We used VASP with PBE to calculate the mean nearest-neighbour distance, work function and surface energy of 10 films that contain tantalum, and the table summarizes what came out.

| crystal | crystal structure | film | mean nearest-neighbour distance (Å) | work function (eV) | surface energy (J/m²) |
|---|---|---|---|---|---|
| TaTe4(100) | P4/mcc | 6.6 Å | 2.893 | 4.767 | 0.096 |
| Ta2Mo(001) | Fmmm | 6.8 Å | 2.706 | 4.692 | 2.580 |
| TaW(010) | Cmmm | 4.6 Å | 2.682 | 4.698 | 2.736 |
| Ta2WMo2(010) | Cm | 4.5 Å | 2.596 | 4.529 | 2.788 |
| TaCu(10-10) | R-3m | 4.0 Å | 2.591 | 4.154 | 1.941 |
| TaAlRu2(110) | P4/mmm | 4.4 Å | 2.580 | 4.626 | 2.349 |
| Ta2Ni(101) | I4/mcm | 7.7 Å | 2.535 | 4.293 | 2.703 |
| TaC(11-20) | WC type | 7.6 Å | 2.154 | 3.993 | 2.465 |
| HfTa2C3(10-10) | P-3m1 | 8.3 Å | 2.093 | 4.487 | 3.623 |
| TaVC(11-20) | P3m1 | 7.6 Å | 2.033 | 3.557 | 3.305 |

On the whole, crystals with a larger mean nearest-neighbour distance also tend to have a larger work function, although the trend is not without exceptions. TaCu(10-10) and HfTa2C3(10-10) go against this tendency: with a mean nearest-neighbour distance of 2.591 Å, TaCu(10-10) exceeds HfTa2C3(10-10) (2.093 Å) in this respect, yet its work function, 4.154 eV, is smaller than that of HfTa2C3(10-10), 4.487 eV. Across the table, the mean nearest-neighbour distance ranges from 2.033 Å for TaVC(11-20) to 2.893 Å for TaTe4(100).